### Density, formation energy and band gap in a set of crystals of space group P6_3/mmc that contain oxygen

Below are the density, formation energy and band gap of 9 crystals of space group P6_3/mmc that contain oxygen. We calculated them with r2SCAN, using VASP.

\begin{tabular}{lrrr}
\hline
crystal & density (g/cm³) & formation energy (eV/atom) & band gap (eV) \\
\hline
CuO & 5.22 & -0.44 & 0.00 \\
Cs3AgO & 4.26 & -0.69 & 1.68 \\
NaTaO2 & 9.03 & -2.47 & 1.84 \\
Ba3Nb2SnO9 & 5.84 & -2.89 & 2.04 \\
NaYO2 & 3.52 & -2.89 & 2.38 \\
Ba3Ta2SnO9 & 6.98 & -2.96 & 2.42 \\
SrO & 4.21 & -2.93 & 3.00 \\
Ba3Nb2PbO9 & 6.25 & -2.92 & 3.07 \\
Ba3SrNb2O9 & 5.52 & -3.22 & 3.93 \\
\hline
\end{tabular}

Compare the formation energy with the band gap. In most cases the crystal whose formation energy is higher has the smaller band gap. Ba3Nb2PbO9 is an exception. Its formation energy is higher than that of Ba3Ta2SnO9 (-2.92 eV/atom against -2.96 eV/atom). Yet its band gap is larger: 3.07 eV against 2.42 eV. The highest formation energy belongs to CuO, with -0.44 eV/atom. The lowest formation energy belongs to Ba3SrNb2O9, with -3.22 eV/atom.